For 15 crystals of space group Pm-3n, Young's modulus, elastic constant C12 and Poisson's ratio were computed with UPET at the PET-OMat-S level and are collected below.

```
crystal	Young's modulus (GPa)	C12 (GPa)	Poisson's ratio
Ti3Cu	156.5	59.07	0.27
Nb3Ir	277.6	111.77	0.29
PtMo3	206.2	171.64	0.36
Hf3Ge	116.4	62.06	0.32
Mo3Si	338.8	122.28	0.27
Nb3Si	156.7	141.77	0.35
Cr3Si	360.5	136.92	0.25
Ta3Ge	178.6	133.46	0.34
Nb3Co	215.3	87.05	0.30
AgMo3	117.4	143.84	0.41
TiMo3	232.4	113.59	0.31
TiGe3	40.1	55.86	0.43
V3Cu	186.5	88.63	0.31
Nb3Ge	166.6	113.13	0.33
Mn3Ge	218.4	101.54	0.27
```

A higher Young's modulus mostly goes with a lower Poisson's ratio, though not in every case. For PtMo3 and Ti3Cu, the trend is reversed: 206.2 GPa against 156.5 GPa in Young's modulus, but 0.36 against 0.27 in Poisson's ratio, so the Poisson's ratio of PtMo3 is higher. The Young's modulus barely separates Hf3Ge (116.4 GPa) from AgMo3 (117.4 GPa), whereas the Poisson's ratio does (0.32 versus 0.41).